The table lists the density, minimum direct gap and effective electron mass of 10 crystals that contain tin. All values were calculated with MS2 in VASP 6.6.1.

| crystal | structure | density (g/cm³) | minimum direct gap (eV) | electron mass (mₑ) |
|---|---|---|---|---|
| SnO2 | rutile | 6.9 | 1.4 | 0.19 |
| SnO2 | C222_1 | 3.7 | 2.6 | 0.46 |
| CsSnCl3 | cubic perovskite | 3.5 | 0.8 | 0.18 |
| Si5GeSnC5 | R3 | 4.3 | 2.5 | 0.36 |
| Ge3SnO8 | Immm | 6.3 | 1.4 | 0.20 |
| WSnO5 | Cc | 7.6 | 1.7 | 1.33 |
| Si3GeSn2 | Imm2 | 4.3 | 1.1 | 0.20 |
| BaCaSn2O6 | P4/mmm | 6.3 | 2.5 | 0.20 |
| SnO2 | P6_222 | 3.7 | 2.4 | 0.35 |
| HfSnO4 | I4_1/a | 9.0 | 3.5 | 0.37 |

Crystals with a larger effective electron mass mostly have a larger minimum direct gap. Compare WSnO5 and Si5GeSnC5. WSnO5 has a larger effective electron mass, 1.33 mₑ against 0.36 mₑ. Yet its minimum direct gap is smaller, 1.7 eV against 2.5 eV.